Work function and density of states near the Fermi level in a set of films with (010) faces

This entry holds the work function and density of states near the Fermi level of 10 films with (010) faces, as calculated with r2SCAN in VASP 6.6.1. Structural relaxation was done beforehand with PBE.

```
crystal           crystal structure                    film  work function (eV)  DOS within 0.2 eV of the Fermi level (states/eV per atom)
LiAg3Pd2H4(010)                Amm2                   9.2 Å                4.46                                                      0.126
Hf5NbC6(010)                   C2/m                   4.9 Å                3.49                                                      0.427
TaNbAl6(010)                   C2/m                   7.7 Å                4.39                                                      0.532
ZrSn2(010)                     Fddd                   7.3 Å                4.41                                                      0.474
Ti2Pt2Si3Ge(010)                  –  9 Å, Ge at the surface                4.67                                                      0.519
NiIrSi2(010)                 Pmc2_1                  17.9 Å                4.68                                                      0.301
Fe3CoNi2(010)                  C2/m                   7.2 Å                4.64                                                      0.855
MoAsP(010)                   Cmc2_1                  17.3 Å                4.88                                                      0.263
ZrSi(010)                      Pnma                   5.7 Å                3.75                                                      0.356
Hf2TaNbC4(010)                 C2/m                   8.1 Å                3.65                                                      0.254
```

Across these crystals, the density of states near the Fermi level does not follow the work function in any obvious way. The highest density of states near the Fermi level in the table belongs to Fe3CoNi2(010) (0.855 states/eV per atom), the lowest to LiAg3Pd2H4(010) (0.126 states/eV per atom). A pair close in work function but not in density of states near the Fermi level is Ti2Pt2Si3Ge(010) and Fe3CoNi2(010): work function 4.67 eV and 4.64 eV, density of states near the Fermi level 0.519 states/eV per atom and 0.855 states/eV per atom.